We calculated the minimum direct gap and Poisson's ratio of 9 crystals of four elements with r2SCAN+rVV10 in VASP, and the results are listed below. The mean atomic mass is included for reference and follows from the formula alone.

| crystal | structure | minimum direct gap (eV) | mean atomic mass (u) | Poisson's ratio |
|---|---|---|---|---|
| CdHgSeS | Pmm2 | 0.29 | 106.0 | 0.391 |
| MgCdHgSe3 | P3m1 | 0.63 | 95.7 | 0.373 |
| ZrHfSeS3 | P3m1 | 1.57 | 74.1 | 0.221 |
| MgCdSeS | Pmm2 | 2.14 | 61.9 | 0.366 |
| Al2In2AsP3 | Pm | 1.37 | 56.4 | 0.281 |
| SrTi2PbO6 | Fm-3m | 2.35 | 48.7 | 0.255 |
| BaSrTi2O6 | Fm-3m | 2.23 | 41.7 | 0.232 |
| YAlGa2N4 | P2/m | 1.73 | 38.9 | 0.254 |
| YSc2AlN4 | P2/m | 0.66 | 32.7 | 0.221 |

The mean atomic mass and the Poisson's ratio mostly go up together in this table: a higher mean atomic mass usually comes with a higher Poisson's ratio. ZrHfSeS3 goes against this: its mean atomic mass is higher than that of SrTi2PbO6 (74.1 u against 48.7 u), yet its Poisson's ratio is lower (0.221 against 0.255). If we split the table, the 3 crystals that contain cadmium come to a mean Poisson's ratio of 0.377, against 0.244 for all others. A calculation of this kind cannot tell us whether a crystal can be made, and some of the crystals listed here exist only on paper.